We calculated the minimum direct gaps of 15 crystals that contain lead using HSE06 as implemented in the unnamed code, and the results are collected in the following table. Prior to these calculations, all structures were relaxed with PBE. The mean atomic mass is not a calculated result but follows directly from the chemical formula.

| crystal | structure | mean atomic mass (u) | minimum direct gap (eV) |
|---|---|---|---|
| Pb2SeS | R-3m | 131.36 | 0.895 |
| ZrAg2PbTe4 | Cmm2 | 128.07 | 1.743 |
| Pb2BrClF2 | P4mm | 94.62 | 4.076 |
| HfPbO3 | P4mm | 86.74 | 3.713 |
| SrAg4PbO4 | C2 | 79.03 | 3.045 |
| SiPb2N2Cl2 | C2/m | 77.34 | 3.512 |
| HfTi2Pb3O9 | P4mm | 69.32 | 3.870 |
| ZrTi2Pb3O9 | Cmm2 | 63.50 | 4.298 |
| PbTiO3 | cubic perovskite | 60.61 | 2.764 |
| PbTiO3 | I4/m | 60.61 | 3.676 |
| CaSn2PbO6 | P4/mmm | 58.07 | 3.841 |
| Sr2ZrPbO6 | P4/mmm | 56.97 | 2.364 |
| CaZr2PbO6 | P4/mmm | 52.57 | 4.057 |
| SrSc4PbO8 | Amm2 | 43.05 | 4.178 |
| SiGe2PbO8 | Pmmm | 42.38 | 1.734 |

The data do not reveal a clear dependence of the minimum direct gap on the mean atomic mass. A similar mean atomic mass, 43.05 u for SrSc4PbO8 and 42.38 u for SiGe2PbO8, does not imply a similar minimum direct gap: the values are 4.178 eV and 1.734 eV.